## Crystals with the Heusler structure: densities of states near the Fermi level

We calculated the densities of states near the Fermi level for 11 crystals with the Heusler structure using PBE in Elk, and the results are gathered in the table. Be aware that the structures were not relaxed with the same method. The relaxation was done earlier with PBEsol. The mean atomic mass is not a calculated result. It follows directly from the chemical formula.

\begin{tabular}{lrr}
\hline
crystal & mean atomic mass (u) & DOS within 0.2 eV of the Fermi level (states/eV per atom) \\
\hline
MnNi2Sb & 74 & 0.5 \\
InNi2Ge & 76 & 0.4 \\
LiIn2Pd & 86 & 0.3 \\
LiGa2Pt & 85 & 0.2 \\
LiGa2Pd & 63 & 0.2 \\
LiAl2Pd & 42 & 0.2 \\
AlCo2Ru & 61 & 0.7 \\
NiAg2Sn & 98 & 0.5 \\
TiTaFe2 & 85 & 0.8 \\
LiAl2Rh & 41 & 0.4 \\
AlRuMo2 & 80 & 1.3 \\
\hline
\end{tabular}

If you sort the entries by mean atomic mass, the density of states near the Fermi level does not follow any clear pattern. Although the mean atomic mass of LiIn2Pd (86 u) nearly matches that of TiTaFe2 (85 u), the density of states near the Fermi level of LiIn2Pd is 0.3 states/eV per atom, well away from the 0.8 states/eV per atom of TiTaFe2.